Density and volume per atom of crystals of space group P6/mmm that contain selenium

Calculated data: density and volume per atom of 14 crystals of space group P6/mmm that contain selenium. Method: PBE. Program: unnamed code.

```
crystal    density (g/cm³)  volume per atom (Å³)
Hf2SeS3                  4                  32.8
Be3Te2Se                 3                  33.3
BaCd3Se4                 6                  29.6
Be4Se3                   4                  16.5
Nb2SnSe                  6                  26.9
Sb5Se                    7                  29.3
GaAsSe2                  6                  21.0
BeSe2                    4                  25.7
H2Se                     3                  14.5
Zr2Pd2Se                 6                  27.3
InSe                     6                  28.2
MgBe2SeS2                2                  24.4
PtSe2                   10                  18.6
ZnBe2Se3                 3                  28.4
```

Sorting by volume per atom does not put the density in any clear order. Density in g/cm³ equals 1.6605 times the mean atomic mass in u, divided by the volume per atom in Å³. The largest volume per atom is that of Be3Te2Se, at 33.3 Å³. The smallest volume per atom is that of H2Se, at 14.5 Å³.